### Computed change in volume per atom, density of states near the Fermi level, substitution energy and distance to the site's neighbours for point defects in crystals that contain zirconium

We calculated the change in volume per atom, density of states near the Fermi level, substitution energy and distance to the site's neighbours of 10 point defects in crystals that contain zirconium with PBEsol in VASP 6.6.1 and list the results below.

```json
[
  {"crystal": "Zr3Ti2Si3", "crystal structure": "P6_3/mcm", "defect": "W-doped, cell of 32 atoms", "change in volume (%)": -0.44, "DOS within 0.4 eV of the Fermi level (states/eV per atom)": 0.6, "substitution energy (eV)": 0.626, "mean distance to neighbours (Å)": 2.67},
  {"crystal": "ZrHf2TiN4", "crystal structure": "I4/mmm", "defect": "C-doped, cell of 32 atoms", "change in volume (%)": 0.48, "DOS within 0.4 eV of the Fermi level (states/eV per atom)": 0.3, "substitution energy (eV)": 1.670, "mean distance to neighbours (Å)": 2.20},
  {"crystal": "Zr2InC", "crystal structure": "P6_3/mmc", "defect": "Al-doped, cell of 32 atoms", "change in volume (%)": -0.60, "DOS within 0.4 eV of the Fermi level (states/eV per atom)": 0.3, "substitution energy (eV)": 0.332, "mean distance to neighbours (Å)": 3.22},
  {"crystal": "ZrGaH3", "crystal structure": "Cmcm", "defect": "N-doped, cell of 30 atoms", "change in volume (%)": 5.35, "DOS within 0.4 eV of the Fermi level (states/eV per atom)": 0.2, "substitution energy (eV)": 1.072, "mean distance to neighbours (Å)": 2.26},
  {"crystal": "Zr6FeTe2", "crystal structure": "P-62m", "defect": "Se-doped, cell of 27 atoms", "change in volume (%)": -1.38, "DOS within 0.4 eV of the Fermi level (states/eV per atom)": 0.8, "substitution energy (eV)": -0.588, "mean distance to neighbours (Å)": 2.89},
  {"crystal": "ZrAg", "crystal structure": "R-3m", "defect": "Hf-doped, cell of 32 atoms", "change in volume (%)": -0.06, "DOS within 0.4 eV of the Fermi level (states/eV per atom)": 0.9, "substitution energy (eV)": 0.127, "mean distance to neighbours (Å)": 3.00},
  {"crystal": "Zr3Au", "crystal structure": "Pm-3n", "defect": "Cu-doped, cell of 32 atoms", "change in volume (%)": -0.45, "DOS within 0.4 eV of the Fermi level (states/eV per atom)": 1.1, "substitution energy (eV)": 1.593, "mean distance to neighbours (Å)": 3.03},
  {"crystal": "Zr3O", "crystal structure": "R-3c", "defect": "S-doped, cell of 32 atoms", "change in volume (%)": 2.52, "DOS within 0.4 eV of the Fermi level (states/eV per atom)": 0.6, "substitution energy (eV)": 3.040, "mean distance to neighbours (Å)": 2.43},
  {"crystal": "Zr2HfCN2", "crystal structure": "P-3m1", "defect": "B-doped, cell of 24 atoms", "change in volume (%)": 0.98, "DOS within 0.4 eV of the Fermi level (states/eV per atom)": 0.3, "substitution energy (eV)": 0.953, "mean distance to neighbours (Å)": 2.31},
  {"crystal": "ZrHfN2", "crystal structure": "P-3m1", "defect": "Bi-doped, cell of 32 atoms", "change in volume (%)": 2.52, "DOS within 0.4 eV of the Fermi level (states/eV per atom)": 0.3, "substitution energy (eV)": 7.062, "mean distance to neighbours (Å)": 2.43}
]
```

Ordered by change in volume per atom, the crystals fall roughly into the reverse order of distance to the site's neighbours. One departure from this trend concerns S-doped Zr3O and C-doped ZrHf2TiN4. Although the change in volume per atom of S-doped Zr3O is larger (2.52 % versus 0.48 %), its distance to the site's neighbours is larger (2.43 Å versus 2.20 Å). The same irregularity appears for Cu-doped Zr3Au relative to Se-doped Zr6FeTe2: a larger change in volume per atom of -0.45 %, compared with -1.38 %, goes with a larger distance to the site's neighbours of 3.03 Å, compared with 2.89 Å. Among these crystals, the distance to the site's neighbours is largest for Al-doped Zr2InC (3.22 Å) and smallest for C-doped ZrHf2TiN4 (2.20 Å). Averaged over the 3 crystals that contain hafnium, the distance to the site's neighbours is 2.31 Å, against 2.79 Å for the rest.